Table of density, formation energy and shear modulus for crystals of two elements

The table lists the calculated density, formation energy and shear modulus of 6 crystals of two elements, obtained with r2SCAN+rVV10 in VASP 6.6.1. The mean atomic mass is not computed but derived from the chemical formula.

```
crystal           density (g/cm³)  formation energy (eV/atom)  mean atomic mass (u)  shear modulus (GPa)
TlI (Cmcm)                    7.1                      -0.923                 165.6                    8
TiAs (rock salt)              5.9                      -0.982                  61.4                   73
HgTe (wurtzite)               7.8                      -0.149                 164.1                   13
ZrN (rock salt)               7.3                      -2.072                  52.6                  159
MoTe2 (P6_3/mmc)              7.5                      -0.301                 117.0                   30
BN (zinc blende)              3.5                      -1.427                  12.4                  404
```

In the table, the highest shear modulus belongs to BN (404 GPa) and the lowest shear modulus to TlI (8 GPa). Sorted by shear modulus, the crystals appear in precisely the opposite order to that by mean atomic mass.